Values of Young's modulus and longitudinal speed of sound for crystals that contain lead

Listed below are 10 crystals that contain lead with their Young's modulus and longitudinal speed of sound. All values were computed with PBEsol using VASP 6.6.1.

| crystal | structure | Young's modulus (GPa) | longitudinal speed of sound (km/s) |
|---|---|---|---|
| Cs2CdPbF6 | Fm-3m | 55 | 3.7 |
| Si7PbC8 | Pm | 371 | 9.4 |
| SnPb4Se5 | I4/mmm | 76 | 3.4 |
| SnPb2S3 | I4/mmm | 83 | 3.8 |
| SnPb3Te3Se | P4/mmm | 70 | 3.3 |
| Pb2TeSe | P4/mmm | 70 | 3.2 |
| HfTiPb2O6 | Fm-3m | 200 | 5.5 |
| HgPb3Te3Se | Amm2 | 43 | 2.5 |
| AgPb | P4/nmm | 38 | 2.6 |
| Ca2Pb | antifluorite | 50 | 3.6 |

No crystal in the table exceeds Si7PbC8 in longitudinal speed of sound (9.4 km/s), and none falls below HgPb3Te3Se (2.5 km/s). A higher longitudinal speed of sound mostly goes with a higher Young's modulus in these crystals. The trend does not hold for Ca2Pb relative to Pb2TeSe: longitudinal speed of sound 3.6 km/s against 3.2 km/s, Young's modulus 50 GPa against 70 GPa. The crystal with the higher longitudinal speed of sound thus has the lower Young's modulus.